Below are 14 point defects in crystals that contain copper with their distance to the site's neighbours and maximum atomic spin moment, each calculated with PBEsol using VASP.

```
crystal     crystal structure                      defect  mean distance to neighbours (Å)  max. spin moment of an atom (μB)
Co3Cu3Pt2                P4mm                      25% Ir                             2.57                              1.75
Co2CuAg                 P-6m2                      25% Au                             2.70                              1.73
AlCuSi2O6                C2/c  Ge-doped, cell of 40 atoms                             1.91                              0.28
Cu2AgPt                  Pmm2                      25% Mn                             2.69                              3.67
SrCu2O2              I4_1/amd                    12.5% Co                             1.78                              1.74
Cs2CuF6                 Fm-3m                    12.5% Rb                             3.08                              0.46
Al3Cu5                   C2/m  Fe-doped, cell of 24 atoms                             2.60                              2.38
Cu                        fcc                     6.25% V                             2.55                              1.71
GaCuSe2                 I-42d  Ru-doped, cell of 32 atoms                             2.37                              0.55
NiCu                  WC type                    12.5% Co                             2.47                              1.67
CoCu                     R-3m                    6.25% Al                             2.52                              1.54
CrCuSe2                   R3m                    14.3% Co                             2.37                              2.96
Cu2Sb                  P4/nmm  Fe-doped, cell of 24 atoms                             2.66                              1.87
Al4CoCu2Ir               P4mm                    12.5% Ge                             2.60                              0.30
```

We see no clear trend linking the distance to the site's neighbours to the maximum atomic spin moment in this set.